Distance to the site's neighbours, change in volume per atom and maximum atomic spin moment for point defects in crystals that contain indium, as calculated

Calculations with PBE in VASP give the distance to the site's neighbours, change in volume per atom and maximum atomic spin moment for the 8 point defects in crystals that contain indium in the table below.

```
crystal     crystal structure                      defect  mean distance to neighbours (Å)  change in volume (%)  max. spin moment of an atom (μB)
VInC2                    P3m1                     6.25% N                             1.83                 -0.44                             0.326
AlInCu2O4                C2/m  Pb-doped, cell of 32 atoms                             2.44                  6.56                             0.071
AlInO3                    R32                     4.17% N                             2.07                  0.50                             0.471
Sc3Al2InN6               P3m1  Pb-doped, cell of 36 atoms                             2.32                  2.32                             0.185
In2FeS4                spinel  Cr-doped, cell of 28 atoms                             2.39                  0.70                             3.420
Sc2InN3                I4/mmm  Si-doped, cell of 30 atoms                             2.52                  5.85                             0.184
Sc2AlInO6                  R3  Sn-doped, cell of 40 atoms                             2.29                  0.88                             0.309
Al5InN6                    Cm   C-doped, cell of 36 atoms                             2.02                  0.90                             0.279
```

If we compare two crystals, the one with the larger maximum atomic spin moment will in most cases have the smaller change in volume per atom. One exception: Cr-doped In2FeS4 has a larger maximum atomic spin moment than VInC2 with 6.25% N (3.420 μB against 0.326 μB), while its change in volume per atom is larger (0.70 % against -0.44 %). The 5 crystals that contain aluminium have a mean maximum atomic spin moment of 0.263 μB, the others one of 1.310 μB. Although Pb-doped Sc3Al2InN6 and Si-doped Sc2InN3 are nearly equal in maximum atomic spin moment, at 0.185 μB and 0.184 μB, they differ clearly in change in volume per atom, at 2.32 % and 5.85 %.